Calculations with PBEsol in VASP give the effective electron mass, formation energy and band gap of the 12 crystals of space group Cm that contain oxygen shown in the table.

```
crystal         electron mass (mₑ)  formation energy (eV/atom)  band gap (eV)
Sc2HfSiO7                     2.22                      -3.384            4.5
SrHfTa2O8                     1.02                      -3.113            3.2
SrHfTaNbO8                    1.34                      -3.073            3.1
Ba3ZrAl2O8                    0.57                      -3.055            2.7
Mg3ScAl3In2O12                0.35                      -2.722            3.0
Ba3SrSn2O8                    0.38                      -2.490            2.8
Mg5SnO6                       0.59                      -2.374            1.8
Ti2SnPb3O9                    1.33                      -2.103            2.2
WMo2TeO12                     0.58                      -1.763            0.8
NaLi7O4                       0.64                      -1.758            4.3
Ta2BiPS4O4                    0.90                      -1.403            2.1
Zn4Cd3SnO8                    0.75                      -1.254            0.7
```

A larger band gap mostly goes with a lower formation energy in this table. The trend does not hold for every pair. NaLi7O4 has the larger band gap (4.3 eV against 2.7 eV), yet its formation energy is higher than that of Ba3ZrAl2O8 (-1.758 eV/atom against -3.055 eV/atom). At one end of the band gap range stands Sc2HfSiO7 with 4.5 eV. At the other end stands Zn4Cd3SnO8 with 0.7 eV. Of the crystals in the table, 3 contain hafnium. Their mean band gap is 3.6 eV, against 2.3 eV for the others.